The minimum direct gap, electron affinity and ionisation energy of films that contain oxygen

For 7 films that contain oxygen, the minimum direct gap, electron affinity and ionisation energy were calculated with LDA, using GPAW. The table collects the results. The crystal structures had been relaxed with PBEsol before these calculations.

```
crystal,crystal structure,film,minimum direct gap (eV),electron affinity (eV),ionisation energy (eV)
ZrO2(001),–,"8 Å, O at the surface",3.8,3.70,7.46
GaInO3(100),C2/m,6.4 Å,1.9,5.23,7.13
Y2O3(0001),P-3m1,5.8 Å,4.1,2.87,6.72
LiGaO2(001),P4_12_12,8.0 Å,2.6,4.05,6.64
LiAlO2(001),P4_12_12,9.4 Å,3.8,2.83,6.63
ZnCdO2(010),Pmc2_1,12.0 Å,0.5,5.56,6.01
CaMgO4(001),P2_1/c,5.2 Å,3.2,1.89,4.99
```

Crystals with a larger electron affinity mostly have a smaller minimum direct gap. Compare Y2O3(0001) with CaMgO4(001): a larger electron affinity for Y2O3(0001) (2.87 eV against 1.89 eV) comes with a larger minimum direct gap (4.1 eV against 3.2 eV). Of all entries, Y2O3(0001) shows the largest minimum direct gap and ZnCdO2(010) the smallest minimum direct gap.